All values in the table were calculated with PBEsol in VASP and give the bulk modulus, Debye temperature and elastic constant C11 of 8 crystals of three elements.

```
crystal          structure  bulk modulus (GPa)  elastic Debye temperature (K)  C11 (GPa)
PtIrSi        half-Heusler                 261                          342.6     484.44
LiNbO3    cubic perovskite                 196                          719.1     442.11
AlGaAu                P4mm                  95                          223.5     108.36
TlCu4S3             P4/mmm                  60                          212.0      91.96
NaTiAs              P4/nmm                  45                          272.1      69.06
NaAlSe2              I-42d                  29                          189.1      67.17
ZnPb2Te3             P-3m1                  49                          148.8      63.55
K4SnTe4              P-43m                  13                          122.2      25.84
```

Crystals with a higher elastic constant C11 tend to have a higher bulk modulus. Compared with ZnPb2Te3, NaTiAs has the higher elastic constant C11 (69.06 GPa against 63.55 GPa), yet its bulk modulus is lower, at 45 GPa against 49 GPa. The elastic constant C11 is highest for PtIrSi (484.44 GPa) and lowest for K4SnTe4 (25.84 GPa).